Maximum shift of a host atom and outward shift of the neighbours across carbon vacancies in crystals that contain carbon

Here are 14 carbon vacancies in crystals that contain carbon with their maximum shift of a host atom and outward shift of the neighbours. The values come from PBEsol calculations run in VASP.

\begin{tabular}{lrrrr}
\hline
crystal & crystal structure & defect & max. shift of a host atom (Å) & mean outward shift of neighbours (Å) \\
\hline
SiC3 & R3m & C vacancy (next to 3 C and 1 Si), −0.75\% biaxial strain in the (0001) plane, cell of 27 atoms & 0.37 & 0.10 \\
Si4SnC5 & P3m1 & C vacancy (site 2 of 5), cell of 29 atoms & 0.16 & -0.10 \\
Sc2BC2 & I4/mmm & C vacancy, cell of 24 atoms & 0.21 & 0.03 \\
Si5C3 & Pm & C vacancy (site 2 of 3), cell of 31 atoms & 1.03 & -0.16 \\
NbC & zinc blende & C vacancy, cell of 31 atoms & 0.08 & -0.03 \\
Hf3MoC4 & R-3m & C vacancy (next to 6 Hf), cell of 31 atoms & 0.15 & 0.07 \\
SiC2 & P3m1 & C vacancy (site 1 of 4), −1.2\% biaxial strain in the (0001) plane, cell of 23 atoms & 0.33 & 0.21 \\
HfSiC2 & P3m1 & C vacancy (site 3 of 6), cell of 35 atoms & 0.31 & 0.03 \\
Si7C & Amm2 & C vacancy, cell of 31 atoms & 0.27 & -0.04 \\
C & I4\_1/amd & C vacancy, −1\% biaxial strain in the (001) plane, cell of 31 atoms & 0.10 & 0.10 \\
SnC & wurtzite & C vacancy, cell of 35 atoms & 0.08 & -0.08 \\
Ta3Nb2C5 & C2/m & C vacancy (site 2 of 3), cell of 29 atoms & 0.09 & 0.08 \\
Zr3NbC4 & R-3m & C vacancy (next to 3 Nb and 3 Zr), cell of 31 atoms & 0.10 & 0.08 \\
GeSiC2 & P3m1 & C vacancy (next to 4 Ge), cell of 31 atoms & 0.06 & -0.03 \\
\hline
\end{tabular}

I don't see any clear relation between the maximum shift of a host atom and the outward shift of the neighbours in this table. At the top end for outward shift of the neighbours is the C vacancy in SiC2 with 0.21 Å. At the bottom is the C vacancy in Si5C3 with −0.16 Å.